Crystals that contain cadmium: mean nearest-neighbour distance and band gap

Using SIESTA 5.4.2 and PBE, I worked out the mean nearest-neighbour distance and band gap of 7 crystals that contain cadmium. The results are gathered in the table.

| crystal | structure | mean nearest-neighbour distance (Å) | band gap (eV) |
|---|---|---|---|
| MgCdW2O8 | P2 | 1.912 | 3.0 |
| Mg3CdO4 | Amm2 | 2.021 | 1.7 |
| Cd5SeS4 | Imm2 | 2.581 | 0.9 |
| Cd4Se3S | P-43m | 2.627 | 0.7 |
| CdSe | NiAs type | 2.873 | 0.0 |
| CdAg2Pb | Pmm2 | 3.019 | 0.0 |
| Mg3CdNi2Te6 | Pm | 2.671 | 0.0 |

Of all the crystals in the table, CdAg2Pb has the largest mean nearest-neighbour distance, 3.019 Å. The smallest mean nearest-neighbour distance, 1.912 Å, belongs to MgCdW2O8. The mean nearest-neighbour distance and the band gap largely move against each other: the larger the one, the smaller the other, as a rule.